Calculated volume per atom and density of states near the Fermi level of crystals of space group I4/mmm

This table contains 10 crystals of space group I4/mmm and their volume per atom and density of states near the Fermi level, each calculated with PW91 in SIESTA 5.4.2.

```json
[
  {"crystal": "BaRh2As2", "volume per atom (Å³)": 21.852, "DOS within 0.2 eV of the Fermi level (states/eV per atom)": 0.740},
  {"crystal": "CoSi2", "volume per atom (Å³)": 12.209, "DOS within 0.2 eV of the Fermi level (states/eV per atom)": 0.388},
  {"crystal": "TaAl3", "volume per atom (Å³)": 15.977, "DOS within 0.2 eV of the Fermi level (states/eV per atom)": 0.159},
  {"crystal": "Rb2AgPdF6", "volume per atom (Å³)": 17.192, "DOS within 0.2 eV of the Fermi level (states/eV per atom)": 0.367},
  {"crystal": "Zr2TiN3", "volume per atom (Å³)": 11.489, "DOS within 0.2 eV of the Fermi level (states/eV per atom)": 0.380},
  {"crystal": "Zr2HfN3", "volume per atom (Å³)": 12.072, "DOS within 0.2 eV of the Fermi level (states/eV per atom)": 0.314},
  {"crystal": "V2O5", "volume per atom (Å³)": 15.615, "DOS within 0.2 eV of the Fermi level (states/eV per atom)": 0.309},
  {"crystal": "BaHg2P2", "volume per atom (Å³)": 24.325, "DOS within 0.2 eV of the Fermi level (states/eV per atom)": 0.347},
  {"crystal": "Sr2CaN2", "volume per atom (Å³)": 22.477, "DOS within 0.2 eV of the Fermi level (states/eV per atom)": 0.638},
  {"crystal": "SrAl4", "volume per atom (Å³)": 22.543, "DOS within 0.2 eV of the Fermi level (states/eV per atom)": 0.252}
]
```

Within this set, the volume per atom does not follow the density of states near the Fermi level in any clear way. The highest density of states near the Fermi level in the table belongs to BaRh2As2, at 0.740 states/eV per atom. The lowest density of states near the Fermi level belongs to TaAl3, at 0.159 states/eV per atom.